## Point defects in crystals that contain carbon: maximum atomic spin moment, gap between filled and empty levels and distance to the site's neighbours

For this table I ran VASP 6.6.1 with PBEsol on 6 point defects in crystals that contain carbon and took their maximum atomic spin moment, gap between filled and empty levels and distance to the site's neighbours from the output.

```
crystal   crystal structure                      defect  max. spin moment of an atom (μB)  gap between filled and empty levels (eV)  mean distance to neighbours (Å)
SrHfC3N6                 R3  La-doped, cell of 44 atoms                               0.1                                       0.0                            2.537
CaCO3                  R-3c                      25% Cu                               0.6                                       0.7                            2.144
TiSiC2                 P3m1   V-doped, cell of 36 atoms                               0.1                                       0.0                            1.908
CaMgC2O6                R-3  Al-doped, cell of 40 atoms                               0.2                                       0.2                            1.737
GeC3O8                   C2                     12.5% N                               0.6                                       0.5                            1.453
Sr2SiCN4               C2/m   B-doped, cell of 32 atoms                               0.3                                       0.0                            1.343
```

For the 3 crystals that contain oxygen I get a mean gap between filled and empty levels of 0.5 eV, against 0.0 eV for all the others. There is a loose tendency for crystals with a larger maximum atomic spin moment to have a larger gap between filled and empty levels too. I'd point out B-doped Sr2SiCN4 and Al-doped CaMgC2O6 as a counterexample. B-doped Sr2SiCN4 has a maximum atomic spin moment of 0.3 μB and Al-doped CaMgC2O6 one of 0.2 μB, while their gaps between filled and empty levels are 0.0 eV and 0.2 eV, so the gap between filled and empty levels of B-doped Sr2SiCN4 is smaller.